The following table gives the layer spacing and energy above the bulk of 13 sheets that contain selenium. Every value in it was calculated with MACE-MPA-0+D3(BJ) in MACE 0.3.16.

```
crystal,form,layer spacing (Å),energy above the bulk (J/m²)
Bi4Te4SeS,2 layers,10.04,0.43
Bi3Sb3Te5Se4,2 layers,9.95,0.42
Sb2TeSe2,2 layers,9.51,0.44
BiSbSe3,3 layers,9.44,0.36
GaSbTeSe2,3 layers,9.38,0.46
WMo2Se6,2 layers,6.54,0.51
Mo3Se2S4,2 layers,6.29,0.56
Mo3SeS5,2 layers,6.19,0.59
SnSe2,2 layers,6.08,0.39
ZrHf3Se8,2 layers,6.06,0.47
HfPtSe2S2,2 layers,6.02,0.58
GeSn3Se8,2 layers,6.01,0.39
Sn3Se4S2,2 layers,5.91,0.39
```

Of the crystals in the table, Mo3SeS5 has the highest energy above the bulk (0.59 J/m²) and BiSbSe3 the lowest (0.36 J/m²). Knowing the layer spacing of a crystal in this table tells us little about its energy above the bulk. If I average the energy above the bulk over the 3 crystals that contain molybdenum, I get 0.55 J/m². For the rest the mean is 0.43 J/m².